# Results for crystals of space group R-3m: band gap and mean nearest-neighbour distance

Calculations with WC in ABINIT yield the band gap and mean nearest-neighbour distance of 9 crystals of space group R-3m, which the table collects.

```
crystal  band gap (eV)  mean nearest-neighbour distance (Å)
B6P               2.41                               1.7614
B6As              2.63                               1.7806
BaCdF4            3.85                               2.3846
BaHgF4            2.25                               2.4451
LiScS2            1.35                               2.5744
TiMo              0.00                               2.6643
IrRu              0.00                               2.6932
RbScS2            1.63                               2.7555
MgAl              0.00                               2.9748
```

No crystal here exceeds MgAl in mean nearest-neighbour distance, and none falls below B6P. On the whole, a larger mean nearest-neighbour distance goes with a smaller band gap. BaCdF4 and B6P depart from this pattern. The mean nearest-neighbour distance is larger for BaCdF4 (2.3846 Å) than for B6P (1.7614 Å), yet the band gap of BaCdF4, at 3.85 eV, is larger than the 2.41 eV found for B6P.